### Table of ionisation energy, minimum direct gap and electron affinity for films that contain silicon

For 10 films that contain silicon, the table gives the ionisation energy, minimum direct gap and electron affinity as calculated with r2SCAN in VASP 6.6.1.

| crystal | crystal structure | film | ionisation energy (eV) | minimum direct gap (eV) | electron affinity (eV) |
|---|---|---|---|---|---|
| Mg2Si(111) | antifluorite | 11.0 Å | 3.395 | 1.64 | 2.6 |
| HfSiC2(11-20) | R3m | 6.6 Å | 3.852 | 1.11 | 2.8 |
| SiSn(11-20) | wurtzite | 6.3 Å, H-capped | 5.204 | 2.58 | 3.0 |
| Si2GeSn(11-20) | R3m | 10.3 Å, H-capped | 4.631 | 1.28 | 3.4 |
| Si3N4(0001) | P6_3/m | 7.3 Å | 5.949 | 2.37 | 3.6 |
| SiGe3(100) | C2/m | 19.5 Å, H-capped | 4.515 | 0.90 | 3.6 |
| ZrSiO4(110) | I4_1/amd | 4.7 Å | 8.093 | 4.45 | 3.7 |
| TiSiO4(100) | C2/m | 13.3 Å | 6.015 | 2.05 | 4.2 |
| SiGeO4(001) | P-42_1m | 11.2 Å | 6.688 | 1.63 | 5.1 |
| SiGeSnN4(010) | P2_1/m | 4.7 Å | 5.985 | 0.33 | 5.7 |

The largest electron affinity in the table belongs to SiGeSnN4(010), the smallest electron affinity to Mg2Si(111). On the whole, a higher ionisation energy goes with a larger electron affinity. The tendency does not hold for ZrSiO4(110) and SiGeSnN4(010). Although ZrSiO4(110) has a higher ionisation energy (8.093 eV, compared with 5.985 eV), its electron affinity is smaller: 3.7 eV against 5.7 eV. Likewise, SiSn(11-20) has the higher ionisation energy when compared with SiGe3(100) (5.204 eV against 4.515 eV), but the electron affinity of SiSn(11-20), 3.0 eV, is smaller than that of SiGe3(100), 3.6 eV. For Si3N4(0001) and SiGeSnN4(010), the ionisation energy is almost the same (5.949 eV and 5.985 eV), while the electron affinity is 3.6 eV for the first and 5.7 eV for the second. The mean electron affinity is 4.5 eV for the 4 crystals that contain germanium and 3.3 eV for the others.